The table lists distance to the site's neighbours, change in volume per atom and density of states near the Fermi level for 9 point defects in crystals that contain niobium. All values are calculated with PBEsol in the unnamed code.

```
crystal   crystal structure                      defect  mean distance to neighbours (Å)  change in volume (%)  DOS within 0.4 eV of the Fermi level (states/eV per atom)
NbWMo                  P3m1  Ti-doped, cell of 27 atoms                             2.75                  −0.5                                                      0.539
NbNi3                  Pmmn  Ta-doped, cell of 32 atoms                             2.57                   0.0                                                      0.654
Nb3In                 Pm-3n  Ta-doped, cell of 32 atoms                             3.05                   0.0                                                      1.288
Nb3Ir                 Pm-3n                    12.5% Pt                             2.88                   0.2                                                      0.793
TiNbS4                 Cmmm   P-doped, cell of 24 atoms                             2.43                   0.3                                                      0.413
Nb3Si                 Pm-3n  Al-doped, cell of 32 atoms                             2.87                   0.6                                                      1.084
NbMoN2                P-6m2                       25% C                             2.20                   0.9                                                      0.290
Nb2CN                    Pm                       25% B                             2.26                   1.1                                                      0.366
Nb2Si3C5               Imm2                       10% B                             2.08                   1.6                                                      0.413
```

Density of states near the Fermi level and distance to the site's neighbours tend to rise together in this table. For Nb2Si3C5 with 10% B the density of states near the Fermi level is higher than for Nb2CN with 25% B (0.413 states/eV per atom, 0.366 states/eV per atom), but the distance to the site's neighbours is smaller (2.08 Å, 2.26 Å).